Crystals that contain hafnium: net spin moments per atom

For this comparison I took 10 crystals that contain hafnium and calculated their net spin moments per atom with PBE, using SIESTA 5.4.2. Unlike the other values, the mean atomic mass comes straight from the chemical formula.

\begin{tabular}{lrrr}
\hline
crystal & structure & mean atomic mass (u) & net moment per atom (μB) \\
\hline
SrHfFe2O6 & P4/mmm & 47.38 & 0.53 \\
Zr2HfCrN4 & P4mm & 58.62 & 0.37 \\
HfTaAl4Co6 & Pmm2 & 68.41 & 0.24 \\
Hf2TiCrN4 & P2/m & 64.11 & 0.19 \\
HfVO4 & Cmmm & 48.90 & 0.17 \\
ZrHf2MoO8 & Pmm2 & 56.01 & 0.17 \\
HfNbRu2O8 & C2/m & 50.13 & 0.14 \\
ZrHfTiNbO8 & I-4 & 44.87 & 0.03 \\
HfInFe2Sb & I4mm & 105.35 & 0.00 \\
HfNbCr2N2 & P4mm & 67.23 & 0.00 \\
\hline
\end{tabular}

I find HfTaAl4Co6 and HfNbCr2N2 close in mean atomic mass (68.41 u and 67.23 u) but well apart in net spin moment per atom (0.24 μB and 0.00 μB). Knowing the mean atomic mass of a crystal in this table does not help much in guessing its net spin moment per atom. The 3 crystals that contain niobium have a mean net spin moment per atom of 0.06 μB, the others one of 0.24 μB.